Table of formation energy, isotopically pure lattice thermal conductivity at 300 K, effective electron mass and mean nearest-neighbour distance for crystals that contain tin

Listed below are the formation energy, isotopically pure lattice thermal conductivity at 300 K, effective electron mass and mean nearest-neighbour distance of 9 crystals that contain tin. All values were calculated with PBEsol in VASP 6.6.1.

| crystal | formation energy (eV/atom) | lattice thermal conductivity at 300 K, single isotopes (W/(m K)) | electron mass (mₑ) | mean nearest-neighbour distance (Å) |
|---|---|---|---|---|
| Sr6SnO8 (Fm-3m) | -2.66 | 5.10 | 0.4 | 2.346 |
| SiGeSn2O8 (Cmmm) | -1.95 | 26.41 | 0.2 | 1.865 |
| Li8SnO6 (R-3) | -1.95 | 5.03 | 0.6 | 1.923 |
| GeSn3O8 (Cmmm) | -1.75 | 26.42 | 0.2 | 1.974 |
| Ge3SnO8 (Immm) | -1.75 | 21.36 | 0.2 | 1.906 |
| GeSnO4 (Cmmm) | -1.74 | 31.05 | 0.2 | 1.929 |
| SnO2 (I4_1/amd) | -1.70 | 20.17 | 0.2 | 2.065 |
| Si7SnC8 (F-43m) | -0.08 | 188.07 | 0.4 | 1.902 |
| TiSnC2 (P-4m2) | 0.38 | 76.99 | 0.4 | 2.079 |

As a tendency, a higher isotopically pure lattice thermal conductivity at 300 K is found together with a higher formation energy. One exception is SnO2, whose formation energy (-1.70 eV/atom) is higher than that of GeSn3O8 (-1.75 eV/atom) while its isotopically pure lattice thermal conductivity at 300 K (20.17 W/(m K)) is lower than that of GeSn3O8 (26.42 W/(m K)).